## Computed density and mean nearest-neighbour distance for crystals that contain copper

We calculated the density and mean nearest-neighbour distance of 10 crystals that contain copper using PET-OMat-S as implemented in UPET 0.3.1, and the results are collected in the following table. The mean atomic mass is not a calculated result but follows directly from the chemical formula.

| crystal | structure | mean atomic mass (u) | density (g/cm³) | mean nearest-neighbour distance (Å) |
|---|---|---|---|---|
| Li2CuP | Cmcm | 27.10 | 3.1 | 2.4080 |
| Zn2CuSnO4 | C2/m | 47.13 | 5.9 | 1.9551 |
| Al3Cu4 | C2/m | 47.88 | 6.0 | 2.5593 |
| LuAl6Cu6 | Immm | 55.24 | 6.4 | 2.5827 |
| Co3Ni4Cu | P2/m | 59.39 | 9.0 | 2.4552 |
| Li4CuAuSb2 | R3m | 66.47 | 6.5 | 2.7577 |
| CoNiCu4Ag2 | Pm | 73.44 | 9.2 | 2.5545 |
| NiCuRh | I4mm | 75.05 | 10.1 | 2.5365 |
| Co3Cu3Sn2 | Amm2 | 75.61 | 9.3 | 2.5737 |
| CuIr3 | Cu3Au type | 160.05 | 18.8 | 2.7124 |

Among the crystals in the table, CuIr3 has the highest density (18.8 g/cm³), whereas Li2CuP has the lowest (3.1 g/cm³). The density and the mean atomic mass tend to increase together, so that crystals whose density is higher mostly show a higher mean atomic mass. Not all pairs follow the trend. For Co3Ni4Cu, the density is higher than for Li4CuAuSb2 (9.0 g/cm³ against 6.5 g/cm³), while the mean atomic mass of Co3Ni4Cu (59.39 u) is lower than that of Li4CuAuSb2 (66.47 u). Although its atoms are heavier, Li4CuAuSb2 is the less dense of the two because they take up more room, with a volume per atom of 16.97 Å³ against 10.93 Å³ for Co3Ni4Cu.